## Point defects in crystals that contain tantalum: calculated density of states near the Fermi level and maximum shift of a host atom

For 12 point defects in crystals that contain tantalum, the density of states near the Fermi level and maximum shift of a host atom were calculated with r2SCAN using the unnamed plane-wave code, and the results are collected in the following table.

```
crystal     crystal structure                                             defect  DOS within 0.4 eV of the Fermi level (states/eV per atom)  max. shift of a host atom (Å)
Ta3W4                      R3          W vacancy (site 2 of 2), cell of 34 atoms                                                       0.65                           0.14
TiTaSi2                 P-6m2                       Si vacancy, cell of 35 atoms                                                       0.53                           1.44
Zr2TaGe2               P4/mbm                Ge-on-Zr antisite, cell of 40 atoms                                                       0.44                           0.11
Ta5Si3               P6_3/mcm                   C interstitial, cell of 33 atoms                                                       0.42                           0.07
Ta4Nb4CN3                P3m1                   O interstitial, cell of 49 atoms                                                       0.40                           0.10
TiTaSi4                  Amm2                Ta-on-Ti antisite, cell of 30 atoms                                                       0.39                           0.04
TaNb7As2P6                 Cm          P vacancy (site 1 of 6), cell of 31 atoms                                                       0.33                           0.06
Ta2WMoP4                 Amm2                   C interstitial, cell of 25 atoms                                                       0.30                           0.14
TaNb2C3                  P2/m                       Ta vacancy, cell of 23 atoms                                                       0.30                           0.10
HfTa2NbC4                C2/m                Nb-on-Ta antisite, cell of 32 atoms                                                       0.29                           0.02
Hf2Ta2NbC5                R3m  Hf-on-Ta antisite (site 1 of 2), cell of 30 atoms                                                       0.25                           0.03
TaNbP2                   Imm2                Nb-on-Ta antisite, cell of 32 atoms                                                       0.24                           0.00
```

The maximum shift of a host atom and the density of states near the Fermi level broadly rise together. Where the maximum shift of a host atom is larger, the density of states near the Fermi level is usually higher too. A counterexample is provided by the C interstitial in Ta2WMoP4, whose maximum shift of a host atom of 0.14 Å is larger than the 0.07 Å of the C interstitial in Ta5Si3, while its density of states near the Fermi level of 0.30 states/eV per atom is lower than that of the C interstitial in Ta5Si3, which is 0.42 states/eV per atom.